Here we have 9 crystals that contain cobalt, and for each one the table lists the net spin moment per atom and volume per atom, which we calculated with PBE in VASP.

```
crystal                net moment per atom (μB)  volume per atom (Å³)
FeCoSi (P-3m1)                            0.962                 10.94
CoNi2Cu4Ir (Pm)                           0.347                 12.00
CoRhRu2 (P-6m2)                           0.255                 13.14
LaInCo3Ni2 (P6_3/mmc)                     0.606                 15.21
Hf2CoPt3Si4 (C222)                        0.087                 15.42
La7Co4C9 (C2/m)                           0.000                 16.88
LaCoP4 (Pbam)                             0.000                 17.99
TaCo2As12 (C2/c)                          0.000                 18.55
In3Tl4Co3 (Im-3m)                         0.312                 22.12
```

There's a tendency here in the other direction. Where the net spin moment per atom is larger, the volume per atom is usually smaller. Against the trend, In3Tl4Co3 has a larger net spin moment per atom than La7Co4C9, 0.312 μB against 0.000 μB, and a volume per atom that is larger, 22.12 Å³ against 16.88 Å³. These calculations do not settle whether the crystals can be made. Some of them have only ever existed on paper.